### Density of states near the Fermi level and maximum atomic spin moment across point defects in crystals that contain molybdenum

9 point defects in crystals that contain molybdenum listed. Their density of states near the Fermi level and maximum atomic spin moment were calculated with PBE, run in VASP 6.6.1.

```
crystal      crystal structure                            defect  DOS within 0.4 eV of the Fermi level (states/eV per atom)  max. spin moment of an atom (μB)
Ti3Al2Mo3C4               P3m1                          11.1% Mn                                                      0.448                               2.4
TiCrMo2B4                 Amm2  N interstitial, cell of 25 atoms                                                      0.502                               0.5
CrMo7N8                     Cm         O-doped, cell of 32 atoms                                                      0.420                               0.7
Mo                         bcc                          12.5% Fe                                                      0.772                               2.2
NiMoSi            half-Heusler                          12.5% Co                                                      1.037                               1.1
CrMoCN                    P3m1        Bi-doped, cell of 36 atoms                                                      0.487                               1.8
FeMoAs2                 Pmn2_1                           12.5% W                                                      0.693                               2.0
Mo5Si3                P6_3/mcm        Cr-doped, cell of 32 atoms                                                      0.827                               2.2
Al2Fe3Mo3C2              P-4m2                          16.7% Cr                                                      0.860                               1.8
```

Checked density of states near the Fermi level against maximum atomic spin moment. No clear relation in this set. Density of states near the Fermi level runs from 0.420 states/eV per atom for O-doped CrMo7N8 up to 1.037 states/eV per atom for NiMoSi with 12.5% Co.